For 16 films with (001) faces, minimum direct gap, ionisation energy and electron affinity were calculated with PBEsol using VASP 6.6.1. The results are tabulated below.

```
crystal	crystal structure	film	minimum direct gap (eV)	ionisation energy (eV)	electron affinity (eV)
MgF2(001)	Pa-3	7.4 Å	5.520	8.16	2.64
ZrSiO4(001)	I4_1/a	10.5 Å	4.262	7.45	3.31
LuNbO4(001)	P2/c	5.2 Å	3.984	7.34	3.35
SrCO3(001)	Pnma	4.2 Å	3.861	5.02	1.16
HfTiO4(001)	C2/m	7.2 Å	3.404	7.19	4.13
NbAlO4(001)	C2/m	18.5 Å	3.328	6.91	3.66
TeO2(001)	P4_32_12	7.4 Å	3.324	6.23	2.90
MgS(001)	rock salt	15.5 Å	3.035	5.48	2.72
ScNbO4(001)	P2/c	7.6 Å	2.763	6.52	3.76
ZnO(001)	rock salt	10.7 Å	2.233	5.15	4.40
ZrS2(001)	P2_1/c	15.6 Å	1.054	5.42	4.54
HfTiTeO3(001)	–	7 Å, Te at the surface	0.794	5.16	4.66
RuSe2(001)	Pa-3	8.9 Å	0.613	4.97	4.38
TaSeN(001)	P2_1/c	5.6 Å	0.592	5.65	5.34
Si(001)	Cmcm	19.0 Å, H-capped	0.484	4.35	3.92
RhSbS(001)	P2_13	12.0 Å	0.294	4.87	4.61
```

The ionisation energy and the minimum direct gap largely follow each other: a higher ionisation energy usually comes with a larger minimum direct gap. Against this tendency, ScNbO4(001) has a higher ionisation energy than SrCO3(001) (6.52 eV against 5.02 eV) and still a smaller minimum direct gap (2.763 eV against 3.861 eV). SrCO3(001) and RuSe2(001) have nearly the same ionisation energy (5.02 eV and 4.97 eV) but clearly different minimum direct gap (3.861 eV and 0.613 eV).